**Bulk modulus, band gap and Debye temperature for crystals that contain germanium**

Calculations with PBEsol in VASP 6.6.1 gave the bulk modulus, band gap and Debye temperature shown here. The set covers 12 crystals that contain germanium.

\begin{tabular}{lrrrr}
\hline
crystal & structure & bulk modulus (GPa) & band gap (eV) & elastic Debye temperature (K) \\
\hline
Ni2AgGe & Heusler & 174.52 & 0.00 & 149.48 \\
SiGeSb2O & Cc & 21.62 & 0.00 & 203.84 \\
In4GeP2Te & I-42m & 52.57 & 0.00 & 233.79 \\
GeSnTeSe & R3m & 44.62 & 0.23 & 241.43 \\
Ge3PbSe4 & Pm-3m & 65.53 & 0.00 & 289.18 \\
Mg2Ge & P-62m & 56.24 & 0.00 & 384.67 \\
RuGe & CsCl type & 236.78 & 0.00 & 391.69 \\
NiRuGe2 & Pmn2\_1 & 184.78 & 0.00 & 430.03 \\
ZrCoGe2 & P4/nmm & 140.21 & 0.00 & 436.40 \\
NbGe2 & I4/mmm & 155.94 & 0.00 & 506.67 \\
ZrGeO4 & Pc & 206.26 & 3.55 & 578.90 \\
Fe3GeC & Pm-3m & 275.14 & 0.00 & 662.61 \\
\hline
\end{tabular}

In most cases, where the bulk modulus is higher, the Debye temperature is higher. Ni2AgGe goes against this. Its bulk modulus is higher than that of Mg2Ge (174.52 GPa against 56.24 GPa). Yet its Debye temperature is lower (149.48 K against 384.67 K). One more exception concerns RuGe and NbGe2. The bulk modulus is 236.78 GPa for RuGe and 155.94 GPa for NbGe2, so it is higher for RuGe. The Debye temperature is 391.69 K for RuGe and 506.67 K for NbGe2. So RuGe has the lower Debye temperature here as well. Top of the range in Debye temperature: Fe3GeC, 662.61 K. Bottom: Ni2AgGe, 149.48 K. Whether each crystal can be made is not known from these calculations. Some are paper structures only.